For 10 crystals of space group I4/mmm I calculated the net spin moment per atom, density of states near the Fermi level and degree of spin polarisation near the Fermi level with LDA, using VASP. The results are in the table. I did not relax the structures with the method used for these numbers. They were relaxed with r2SCAN first. The mean atomic mass needs no calculation beyond the formula itself.

```
crystal,mean atomic mass (u),net moment per atom (μB),DOS within 0.2 eV of the Fermi level (states/eV per atom),degree of spin polarisation (%)
Fe2NiPt5,143.22,1.081,1.2,54.5
Ba2Fe2Se2Cl2O,70.13,0.891,0.6,80.7
Ba2Fe2H2Se2O,62.48,0.868,0.5,60.5
Ba2Fe2Se2OF2,66.48,0.871,0.5,57.4
Sc2Zn4FeGe2,61.39,0.182,0.5,31.6
Sr2CrO4,41.60,0.259,0.4,86.5
In2CoF4,52.08,0.429,0.7,98.5
FeCo2Pd,70.03,1.578,1.1,69.5
Ti3Cu4,56.83,0.038,0.6,0.7
Ba2Fe2Se2Br2O,80.01,0.873,0.7,72.2
```

The degree of spin polarisation near the Fermi level and the net spin moment per atom do not appear to be related in any clear way here. In2CoF4 has the highest degree of spin polarisation near the Fermi level in the table, 98.5 %, and Ti3Cu4 has the lowest degree of spin polarisation near the Fermi level, 0.7 %.